Results for crystals of space group R3m: effective electron mass, band gap and effective hole mass

Here the calculated effective electron mass, band gap and effective hole mass are shown for 13 crystals of space group R3m. The values come from PBE calculations carried out in VASP 6.6.1.

```
crystal,electron mass (mₑ),band gap (eV),hole mass (mₑ)
Mg2ZnCdO4,0.240,1.359,1.17
Zn4Te2SeS,0.089,0.377,0.20
ScAl2InN4,0.574,1.552,0.69
CaMg2HgSe4,0.308,0.617,0.50
Mg4CdSe5,0.168,1.633,0.48
Al4In4SbAs3P4,0.073,0.670,0.16
Al4SbAs3,0.099,0.606,0.25
Zn5Cd2SeS6,0.134,0.676,0.43
Al2In3As3P2,0.042,0.345,0.10
AlIn4P5,0.069,0.770,0.16
ScAl2In2N5,0.188,1.050,0.64
TiGe2SnO6,1.348,1.413,2.22
ZrSi2GeO8,0.652,3.832,1.88
```

In this table, a larger effective hole mass mostly goes along with a larger effective electron mass. This does not hold for Mg2ZnCdO4 and ScAl2InN4. Although Mg2ZnCdO4 has the larger effective hole mass of the two (1.17 mₑ against 0.69 mₑ), its effective electron mass is smaller, at 0.240 mₑ against 0.574 mₑ.